We consider 11 crystals that contain silicon. Their elastic constant C11 and bulk modulus, given in the table, are results of MACE-MPA-0 calculations carried out in MACE 0.3.16.

| crystal | structure | C11 (GPa) | bulk modulus (GPa) |
|---|---|---|---|
| TaSiN2 | P3m1 | 406.2 | 219 |
| ScNbSi2O8 | I-4m2 | 339.4 | 199 |
| Al2SiSnO6 | R3 | 333.2 | 173 |
| Co2Ni2PtSi10 | R3m | 239.4 | 172 |
| Co2Ni2RuSi10 | R3m | 232.1 | 171 |
| Al2Ni7Si2 | P-6m2 | 277.8 | 165 |
| CoIrSi4 | P4/mmm | 229.2 | 165 |
| Ni2Si3Ge | Pn-3m | 199.4 | 141 |
| ZrTaSi2 | R-3m | 220.2 | 128 |
| SiGe2Pb | R3m | 71.0 | 47 |
| MgCu2SiSe4 | P-3m1 | 49.9 | 45 |

Among these crystals, TaSiN2 has the highest elastic constant C11 and MgCu2SiSe4 the lowest. On the whole, crystals with a higher elastic constant C11 also have a higher bulk modulus. One exception is Al2Ni7Si2. Its elastic constant C11 of 277.8 GPa exceeds the 232.1 GPa of Co2Ni2RuSi10, while its bulk modulus, at 165 GPa, is lower than that of Co2Ni2RuSi10, at 171 GPa.